**Crystals of two elements: Young's modulus and longitudinal speed of sound**

The table below lists the Young's modulus and longitudinal speed of sound of 17 crystals of two elements, calculated with MACE-MPA-0 in MACE.

<table>
<tr><th>crystal</th><th>structure</th><th>Young's modulus (GPa)</th><th>longitudinal speed of sound (km/s)</th></tr>
<tr><td>MoB4</td><td>Immm</td><td>503.3</td><td>10.2</td></tr>
<tr><td>NiTc3</td><td>Cu3Au type</td><td>313.6</td><td>6.6</td></tr>
<tr><td>CoRh</td><td>P4/nmm</td><td>298.1</td><td>6.1</td></tr>
<tr><td>TiPd3</td><td>Cu3Au type</td><td>247.9</td><td>5.7</td></tr>
<tr><td>Co4Pd</td><td>C2/m</td><td>240.6</td><td>5.7</td></tr>
<tr><td>CuPt3</td><td>Cu3Au type</td><td>202.9</td><td>4.2</td></tr>
<tr><td>Ti3N2</td><td>R-3m</td><td>199.9</td><td>7.7</td></tr>
<tr><td>Al5Co3</td><td>Im-3m</td><td>180.2</td><td>6.9</td></tr>
<tr><td>CoCu</td><td>Amm2</td><td>164.1</td><td>5.1</td></tr>
<tr><td>FeCu</td><td>P4/mmm</td><td>144.2</td><td>5.2</td></tr>
<tr><td>ZrCr2</td><td>cubic Laves</td><td>107.4</td><td>5.8</td></tr>
<tr><td>LaAs</td><td>rock salt</td><td>104.4</td><td>4.5</td></tr>
<tr><td>ScPd</td><td>CsCl type</td><td>89.8</td><td>4.6</td></tr>
<tr><td>LiAl7</td><td>P-6m2</td><td>45.5</td><td>6.0</td></tr>
<tr><td>Mg3Ag</td><td>Immm</td><td>42.0</td><td>4.2</td></tr>
<tr><td>AcLa</td><td>P4/mmm</td><td>40.5</td><td>2.5</td></tr>
<tr><td>Hg3P2</td><td>Ia-3</td><td>20.8</td><td>2.3</td></tr>
</table>

Where the longitudinal speed of sound is higher, the Young's modulus is mostly higher as well. For LiAl7 (longitudinal speed of sound 6.0 km/s, Young's modulus 45.5 GPa) and CuPt3 (longitudinal speed of sound 4.2 km/s, Young's modulus 202.9 GPa), the tendency fails: the higher longitudinal speed of sound belongs to LiAl7, yet its Young's modulus is lower. A further case of this kind is Al5Co3 compared with TiPd3. Although Al5Co3 has the higher longitudinal speed of sound of the two, at 6.9 km/s against 5.7 km/s, its Young's modulus is lower, at 180.2 GPa against 247.9 GPa. MoB4 shows the highest Young's modulus in the table (503.3 GPa), while the lowest belongs to Hg3P2 (20.8 GPa).